**Summary of volume per atom, elastic constant C12, band gap and Poisson's ratio for crystals that contain antimony**

For 9 crystals that contain antimony, the volume per atom, elastic constant C12, band gap and Poisson's ratio were calculated with r2SCAN, using VASP. The results are given in the table below.

```
crystal	volume per atom (Å³)	C12 (GPa)	band gap (eV)	Poisson's ratio
IrSbSe (P2_13)	20.149	68	1.46	0.2393
Al2GaSbP2 (P3m1)	23.212	41	0.31	0.2493
YPdSb (half-Heusler)	23.711	67	0.30	0.2871
YbMg2Sb2 (P-3m1)	28.032	30	1.06	0.2193
Al4Bi2SbAs (P-42m)	28.920	40	0.76	0.2549
Sn2SbBr (P-6m2)	32.081	25	0.00	0.3211
InAlSb2 (P-4m2)	32.218	22	0.93	0.2712
In4Sb3As (P-4m2)	33.496	28	0.00	0.3003
KSnSb (P6_3mc)	36.859	15	0.53	0.2423
```

The band gap and the Poisson's ratio mostly move in opposite directions. A crystal with a larger band gap usually has a lower Poisson's ratio. Compare InAlSb2 and Al2GaSbP2: the band gap is larger for InAlSb2 (0.93 eV as opposed to 0.31 eV), yet the Poisson's ratio of InAlSb2 is higher, at 0.2712 against 0.2493. Of the crystals in the table, Sn2SbBr has the highest Poisson's ratio, at 0.3211, and YbMg2Sb2 has the lowest, at 0.2193.